Below are 7 crystals that contain platinum. For each one, the table shows the Fermi velocity, elastic constant C44 and shear modulus that come out of our LDA calculations in SIESTA.

```
crystal,mean Fermi velocity (×10⁵ m/s),C44 (GPa),shear modulus (GPa)
LiCdPtSn (F-43m),10.412,63.11,34.71
LiGa2Pt (Heusler),11.000,74.33,33.71
Li2AlPt (F-43m),8.776,72.43,43.38
Ga2Pt (antifluorite),10.609,28.07,21.89
PtTe2 (CdI2 type),6.088,41.59,36.84
LiAlPtSn (F-43m),7.012,33.04,20.57
LiMgPtSn (F-43m),9.907,78.70,48.13
```

Of all these crystals, LiAlPtSn shows the lowest shear modulus at 20.57 GPa, while LiMgPtSn reaches 48.13 GPa, the highest shear modulus here. When the shear modulus goes up, the elastic constant C44 mostly goes up with it. Take PtTe2 and LiGa2Pt. The shear modulus of PtTe2 is higher, 36.84 GPa against 33.71 GPa, but its elastic constant C44, 41.59 GPa, is lower than that of LiGa2Pt, 74.33 GPa.